**Computed Debye temperature and Young's modulus for crystals of space group P-6m2**

For 16 crystals of space group P-6m2, the table gives the Debye temperature and Young's modulus as calculated with PBEsol in the unnamed code.

| crystal | elastic Debye temperature (K) | Young's modulus (GPa) |
|---|---|---|
| TiNb2CN2 | 729.3 | 424.0 |
| ZrHfN2 | 570.5 | 406.7 |
| HfVN2 | 585.4 | 396.0 |
| NbCo6W | 525.8 | 375.6 |
| NbAlMoC | 591.1 | 312.8 |
| Nb2AsP | 512.0 | 285.4 |
| ZrNbRuC | 436.7 | 231.2 |
| WP2 | 415.4 | 215.6 |
| NbVRuC | 438.5 | 215.3 |
| Lu2GaInO6 | 406.4 | 176.2 |
| Y2GaInO6 | 471.7 | 170.8 |
| Ni2SnBi | 283.0 | 134.1 |
| LaYAl6 | 403.1 | 109.6 |
| BaSrO2 | 321.8 | 98.8 |
| Ba2Ag2BiAs | 205.0 | 66.8 |
| Al3Cd | 296.4 | 65.5 |

In the table, the highest Young's modulus belongs to TiNb2CN2 (424.0 GPa) and the lowest Young's modulus to Al3Cd (65.5 GPa). In general, the Debye temperature is higher for crystals whose Young's modulus is higher. WP2 runs against this tendency: its Young's modulus is higher than that of Y2GaInO6 (215.6 GPa vs. 170.8 GPa), but its Debye temperature is lower (415.4 K vs. 471.7 K). The same holds for ZrHfN2 and NbAlMoC: although the Young's modulus of ZrHfN2 (406.7 GPa) is higher than that of NbAlMoC (312.8 GPa), the Debye temperature of ZrHfN2 (570.5 K) is lower than that of NbAlMoC (591.1 K).